## Results for density and effective electron mass of crystals that contain gallium

In the table that follows, 9 crystals that contain gallium are listed together with their density and effective electron mass, as calculated with optB88-vdW in CP2K 2026.2.

| crystal | structure | density (g/cm³) | electron mass (mₑ) |
|---|---|---|---|
| YScGaN3 | Imm2 | 5.57 | 0.383 |
| Na2GaInS4 | I-4 | 2.97 | 0.274 |
| GaAlN2 | P3m1 | 4.61 | 0.227 |
| YGaN2 | P-4m2 | 5.15 | 0.208 |
| Al3Ga2InP6 | P3m1 | 3.31 | 0.139 |
| AlGa4P5 | R3m | 3.64 | 0.110 |
| Al6GaAs6P | R3m | 3.64 | 0.110 |
| Al5Ga2As6P | Cm | 3.86 | 0.093 |
| Al5GaInAs6P | Cm | 3.96 | 0.086 |

Of all entries, the density of YScGaN3 is the highest, with 5.57 g/cm³. The density of Na2GaInS4 is the lowest, with 2.97 g/cm³. The effective electron mass and the density do not appear to be related in any clear way for the crystals listed here. When the 3 crystals that contain nitrogen are taken separately, their densities average 5.11 g/cm³. The other crystals average 3.56 g/cm³.